Electron mean free path at 300 K, c-axis phonon-limited resistivity at 300 K and volume per atom of crystals that contain copper

This table gathers calculated values of electron mean free path at 300 K, c-axis phonon-limited resistivity at 300 K and volume per atom for 10 crystals that contain copper. The calculations used r2SCAN and were run in the unnamed plane-wave code.

| crystal | electron mean free path at 300 K (nm) | c-axis phonon-limited resistivity at 300 K (μΩ cm) | volume per atom (Å³) |
|---|---|---|---|
| InNi2Cu (P4/mmm) | 21.0 | 5.1 | 12.91 |
| Al5Cu (I4/mcm) | 10.3 | 9.9 | 16.11 |
| BaCuSn3 (I4mm) | 13.9 | 78.1 | 26.93 |
| Ta2CuW (P4/mmm) | 3.7 | 27.7 | 15.93 |
| Al4CuRh5 (P4/mmm) | 26.1 | 10.5 | 13.10 |
| TiAl2Cu (P4/mmm) | 7.8 | 24.1 | 14.45 |
| Al2CuRh (P4/mmm) | 17.9 | 8.3 | 13.09 |
| CaCu2Ge2 (I4/mmm) | 12.8 | 7.3 | 17.24 |
| Cu3Ag (I4/mmm) | 35.4 | 2.1 | 12.94 |
| AlCu2Ag (P4mm) | 16.4 | 5.9 | 13.65 |

The volume per atom and the electron mean free path at 300 K broadly move in opposite directions: where the volume per atom is larger, the electron mean free path at 300 K is mostly shorter. The trend does not hold for BaCuSn3 and Ta2CuW. Although BaCuSn3 has the larger volume per atom (26.93 Å³ versus 15.93 Å³), its electron mean free path at 300 K of 13.9 nm is longer than the 3.7 nm of Ta2CuW.